For 8 crystals that contain indium, the maximum zone-centre phonon frequency without LO shift, formation energy and density given here were obtained from PET-OMAD-S calculations carried out with UPET 0.3.1.

| crystal | max. phonon at Γ, no LO shift (cm⁻¹) | formation energy (eV/atom) | density (g/cm³) |
|---|---|---|---|
| Sc2InN3 (P3m1) | 632.30 | -1.1563 | 4.7 |
| GaIn2AsP2 (Imm2) | 327.96 | -0.2498 | 4.9 |
| In4As3P (Pm) | 298.49 | -0.1936 | 5.4 |
| Al2In2BiSbAs2 (Pmm2) | 314.78 | -0.1176 | 5.5 |
| Sc2InBN4 (R-3m) | 688.13 | -0.5797 | 5.6 |
| Ga2In4Sb5As (P3m1) | 228.72 | -0.0900 | 5.6 |
| GaIn2Sb3 (Imm2) | 201.13 | -0.0845 | 5.7 |
| InCu6AuS4 (R-3) | 259.32 | 0.0141 | 7.3 |

In general, a higher maximum zone-centre phonon frequency without LO shift goes along with a lower formation energy in this set. This is not without exceptions. Al2In2BiSbAs2, whose maximum zone-centre phonon frequency without LO shift of 314.78 cm⁻¹ is higher than that of In4As3P (298.49 cm⁻¹), has a formation energy of -0.1176 eV/atom, which is higher than the -0.1936 eV/atom of In4As3P. A mean formation energy of -0.0974 eV/atom is found for the 3 crystals that contain antimony, against -0.4331 eV/atom for all other entries.

It should be kept in mind that calculations like these leave open whether all of the crystals can be made, as some exist only on paper.